**Table of density and mean nearest-neighbour distance for crystals of space group Cm**

The following values of density and mean nearest-neighbour distance were obtained from PBE calculations in GPAW for 17 crystals of space group Cm. The column of mean atomic mass requires no calculation, as it is determined by the formula.

```json
[
  {"crystal": "VW2Si5Ge", "mean atomic mass (u)": 70.2, "density (g/cm³)": 8.5, "mean nearest-neighbour distance (Å)": 2.60},
  {"crystal": "Cu3AgPt", "mean atomic mass (u)": 98.7, "density (g/cm³)": 11.7, "mean nearest-neighbour distance (Å)": 2.59},
  {"crystal": "YSc4AlN6", "mean atomic mass (u)": 31.6, "density (g/cm³)": 4.6, "mean nearest-neighbour distance (Å)": 2.21},
  {"crystal": "TaW2Si5Ge", "mean atomic mass (u)": 84.6, "density (g/cm³)": 9.8, "mean nearest-neighbour distance (Å)": 2.65},
  {"crystal": "Zr2Zn5Pd5", "mean atomic mass (u)": 86.8, "density (g/cm³)": 8.8, "mean nearest-neighbour distance (Å)": 2.61},
  {"crystal": "Ge2Sn2TeSe3", "mean atomic mass (u)": 93.4, "density (g/cm³)": 5.6, "mean nearest-neighbour distance (Å)": 2.74},
  {"crystal": "Be2TeSe", "mean atomic mass (u)": 56.1, "density (g/cm³)": 4.7, "mean nearest-neighbour distance (Å)": 2.30},
  {"crystal": "Si11Ge", "mean atomic mass (u)": 31.8, "density (g/cm³)": 2.5, "mean nearest-neighbour distance (Å)": 2.37},
  {"crystal": "Si3Ge4Sn", "mean atomic mass (u)": 61.7, "density (g/cm³)": 4.3, "mean nearest-neighbour distance (Å)": 2.45},
  {"crystal": "NbW2Si5Ge", "mean atomic mass (u)": 74.8, "density (g/cm³)": 8.7, "mean nearest-neighbour distance (Å)": 2.65},
  {"crystal": "GaB5As6", "mean atomic mass (u)": 47.8, "density (g/cm³)": 5.1, "mean nearest-neighbour distance (Å)": 2.11},
  {"crystal": "ZrCu", "mean atomic mass (u)": 77.4, "density (g/cm³)": 7.3, "mean nearest-neighbour distance (Å)": 2.65},
  {"crystal": "Sn4Te2SeS5", "mean atomic mass (u)": 80.8, "density (g/cm³)": 4.9, "mean nearest-neighbour distance (Å)": 2.67},
  {"crystal": "SnGeSiC", "mean atomic mass (u)": 57.9, "density (g/cm³)": 5.1, "mean nearest-neighbour distance (Å)": 2.11},
  {"crystal": "ZnCrSeS", "mean atomic mass (u)": 57.1, "density (g/cm³)": 4.4, "mean nearest-neighbour distance (Å)": 2.38},
  {"crystal": "Li2TiCu2S4", "mean atomic mass (u)": 35.2, "density (g/cm³)": 3.1, "mean nearest-neighbour distance (Å)": 2.33},
  {"crystal": "K6BiSbS8", "mean atomic mass (u)": 51.4, "density (g/cm³)": 2.8, "mean nearest-neighbour distance (Å)": 2.72}
]
```

The highest density in the table belongs to Cu3AgPt, at 11.7 g/cm³, and the lowest to Si11Ge, at 2.5 g/cm³. In most cases, the crystals with a higher density are also those with a higher mean atomic mass. An exception is found in GaB5As6 and Si3Ge4Sn: although the density of GaB5As6 is higher (5.1 g/cm³ against 4.3 g/cm³), its mean atomic mass is lower than that of Si3Ge4Sn (47.8 u against 61.7 u). Si3Ge4Sn is less dense than GaB5As6 despite its heavier atoms. Since density is the mean atomic mass over the volume per atom, this follows from the larger volume per atom of Si3Ge4Sn, 23.8 Å³ against 15.4 Å³. Similarly, YSc4AlN6 and K6BiSbS8 do not conform. The density of YSc4AlN6, 4.6 g/cm³, is higher than the 2.8 g/cm³ of K6BiSbS8. Even so, the mean atomic mass of YSc4AlN6 (31.6 u) is lower than that of K6BiSbS8 (51.4 u). Although its atoms are heavier, K6BiSbS8 is the less dense of the two. The reason is that they take up more room, with a volume per atom of 30.9 Å³ against 11.5 Å³ for YSc4AlN6. The series VW2Si5Ge 8.5 g/cm³, NbW2Si5Ge 8.7 g/cm³, TaW2Si5Ge 9.8 g/cm³ exchanges one element for the next heavier member of its group. At each step, the density becomes larger.